Computed density of states near the Fermi level, work function and surface energy for films with (110) faces

Calculations with PBEsol in the unnamed plane-wave code yield the density of states near the Fermi level, work function and surface energy of the 12 films with (110) faces in the table.

| crystal | crystal structure | film | DOS within 0.2 eV of the Fermi level (states/eV per atom) | work function (eV) | surface energy (J/m²) |
|---|---|---|---|---|---|
| V(110) | bcc | 12.6 Å | 1.622 | 4.86 | 2.7 |
| MgSc(110) | CsCl type | 7.6 Å | 1.542 | 3.88 | 1.2 |
| Hf2Au(110) | I4/mmm | 6.8 Å | 1.504 | 3.92 | 2.1 |
| LaSe(110) | rock salt | 4.3 Å | 1.354 | 2.63 | 1.0 |
| Al5Co4Pt(110) | P4/mmm | 7.9 Å | 0.681 | 4.95 | 2.3 |
| TiTaC(110) | Imma | 6.5 Å | 0.643 | 4.02 | 2.4 |
| In2Ir(110) | antifluorite | 4.5 Å | 0.599 | 4.31 | 1.1 |
| Al3Ni2Au3(110) | P4mm | 4.6 Å | 0.564 | 4.72 | 1.1 |
| NbNiSi(110) | half-Heusler | 6.0 Å | 0.557 | 4.59 | 2.1 |
| AlNi(110) | CsCl type | 16.2 Å | 0.485 | 4.84 | 1.8 |
| Ni3Sn2Bi2(110) | C2/m | 11.6 Å | 0.481 | 4.34 | 1.0 |
| TaMoN(110) | P4/nmm | 10.8 Å | 0.384 | 3.87 | 2.6 |

No crystal in the table exceeds the density of states near the Fermi level of V(110) (1.622 states/eV per atom), and none falls below that of TaMoN(110) (0.384 states/eV per atom). No clear relation between density of states near the Fermi level and surface energy emerges from the table. A mean density of states near the Fermi level of 0.522 states/eV per atom holds for the 4 crystals that contain nickel, and one of 1.041 states/eV per atom for the others. Although the density of states near the Fermi level of AlNi(110) (0.485 states/eV per atom) is close to that of Ni3Sn2Bi2(110) (0.481 states/eV per atom), their surface energy differs clearly: 1.8 J/m² against 1.0 J/m².